Calculated minimum optical phonon frequency and band gap for crystals of space group Imm2

We start from 6 crystals of space group Imm2. For each of them the table gives the minimum optical phonon frequency and band gap, calculated at the LDA level with Quantum ESPRESSO 7.5.

```
crystal	min. optical phonon at Γ (cm⁻¹)	band gap (eV)
YScGaN3	-171.6	0.8
Al3Sb2As	64.3	0.9
Ga2S3	79.5	1.4
Al3As2P	93.4	1.3
YScInN3	121.0	1.1
P3N5	263.5	2.6
```

Compare the minimum optical phonon frequency with the band gap: where one is higher, the other is usually larger too. The tendency does not hold for YScInN3 and Ga2S3. The minimum optical phonon frequency of YScInN3 is higher, 121.0 cm⁻¹ against 79.5 cm⁻¹, but its band gap, 1.1 eV, is smaller than that of Ga2S3, 1.4 eV. No crystal in the table exceeds P3N5 in minimum optical phonon frequency (263.5 cm⁻¹), and none falls below YScGaN3 (-171.6 cm⁻¹). It is common for LDA to give band gaps below the measured values. Before using a structure, check its phonon table. Any negative frequency there is an imaginary frequency, so the structure would not be stable in the form shown.